**Table of mean nearest-neighbour distances for crystals of space group R32**

The table below gives the mean nearest-neighbour distances of 17 crystals of space group R32, as calculated with SevenNet-0 in SevenNet 0.13.0. No calculation was needed for the mean atomic mass, since it follows from the formula.

```
crystal      mean nearest-neighbour distance (Å)  mean atomic mass (u)
LaFe3B4O12                                 1.528                  27.1
AlGaO3                                     1.913                  28.9
YAl2InO6                                   1.967                  35.4
SrNbAl2O6                                  1.971                  33.0
ZrAl2PbO6                                  1.987                  44.8
Li2NbBiO6                                  1.992                  41.2
BaAl2SnO6                                  2.016                  40.6
NaLi3Ta4O12                                2.018                  48.0
SrHfGa2O6                                  2.019                  50.2
NaLiTa2O6                                  2.041                  48.8
Sc3GaO6                                    2.045                  30.1
GaInO3                                     2.056                  46.5
YSc2InO6                                   2.099                  39.0
CeSc2PbO6                                  2.142                  53.3
Au3Pb2Sb3O8                                2.220                  93.7
Nb3V3Ga2                                   2.572                  71.4
Nb3Pt2Mo3                                  2.624                 119.6
```

The mean nearest-neighbour distance is largest for Nb3Pt2Mo3 (2.624 Å) and smallest for LaFe3B4O12 (1.528 Å). The mean nearest-neighbour distance and the mean atomic mass broadly rise together: the crystals with a larger mean nearest-neighbour distance mostly have a higher mean atomic mass. Against this tendency, Sc3GaO6 has a larger mean nearest-neighbour distance than ZrAl2PbO6 (2.045 Å against 1.987 Å) and still a lower mean atomic mass (30.1 u against 44.8 u). YSc2InO6 and NaLi3Ta4O12 also depart from the tendency. Of the two, the larger mean nearest-neighbour distance belongs to YSc2InO6 (2.099 Å versus 2.018 Å), whereas the mean atomic mass of YSc2InO6, 39.0 u, is lower than the 48.0 u of NaLi3Ta4O12.